The following table collects the calculated maximum atomic spin moments of 10 crystals of four elements. The calculations were carried out in Quantum ESPRESSO 7.5 at the WC level. The crystal structures had previously been relaxed with PBEsol. No calculation enters the mean atomic mass, which is given by the formula of each crystal.

\begin{tabular}{lrrr}
\hline
crystal & structure & max. spin moment of an atom (μB) & mean atomic mass (u) \\
\hline
ScFeBi2O6 & R3 & 3.705 & 61.48 \\
MgCr4CoO8 & F-43m & 2.310 & 29.94 \\
AlFeBi2O6 & R3 & 3.657 & 59.68 \\
ZrTi2TaO8 & Cmm2 & 0.322 & 41.32 \\
Fe2SnPbO6 & R3 & 3.474 & 53.36 \\
Sr2FeTeO6 & Fm-3m & 3.479 & 45.47 \\
Na4IrRuO6 & C2 & 1.167 & 40.10 \\
MnGa4FeO8 & F-43m & 3.864 & 36.98 \\
MnFeC2O6 & R-3 & 4.161 & 23.08 \\
Na2VMn3O8 & R-3m & 2.490 & 27.84 \\
\hline
\end{tabular}

The mean atomic mass gives no reliable indication of the maximum atomic spin moment in this set. The largest maximum atomic spin moment in the table belongs to MnFeC2O6, with 4.161 μB, and the smallest to ZrTi2TaO8, with 0.322 μB.